## Maximum atomic spin moments of crystals of four elements

For 6 crystals of four elements I calculated the maximum atomic spin moments with rev-vdW-DF2+U in VASP. The results are in the table that follows. The crystal structures were relaxed beforehand with PBEsol. Unlike the calculated columns, the mean atomic mass needs nothing beyond the formula.

```
crystal            mean atomic mass (u)  max. spin moment of an atom (μB)
Pr2TiCoO6 (Fm-3m)                 48.46                               2.3
KNaNiF4 (I4mm)                    28.11                               1.8
Gd2TiCoO6 (Fm-3m)                 51.73                               6.9
Lu2TiCoO6 (Fm-3m)                 55.27                               0.7
La2TiCoO6 (Fm-3m)                 48.06                               0.9
Y2TiCoO6 (Fm-3m)                  38.06                               0.7
```

I see no clear relation between maximum atomic spin moment and mean atomic mass in this table.